Lattice parameters a of crystals of space group P4/nmm that contain antimony

CP2K 2026.2 calculations with PBE provided the lattice parameters a of the 8 crystals of space group P4/nmm that contain antimony in the table. Unlike the other columns, the mean atomic mass is obtained directly from the formula and not from the calculations.

| crystal | a (Å) | mean atomic mass (u) |
|---|---|---|
| LaAgBiSb | 4.56 | 144.38 |
| LaPdBiSb | 4.65 | 144.02 |
| ZnHgSb | 3.91 | 129.24 |
| ZrGeSb | 3.87 | 95.20 |
| NaSnSb | 5.54 | 87.82 |
| NaZnSb | 4.49 | 70.04 |
| LiZnSb | 4.33 | 64.69 |
| NaMgSb | 4.69 | 56.35 |

The largest and smallest values of the lattice parameter a are those of NaSnSb (5.54 Å) and ZrGeSb (3.87 Å). No clear relation between the lattice parameter a and the mean atomic mass is apparent in the table. The mean lattice parameter a is 4.91 Å for the 3 crystals that contain sodium and 4.26 Å for the rest.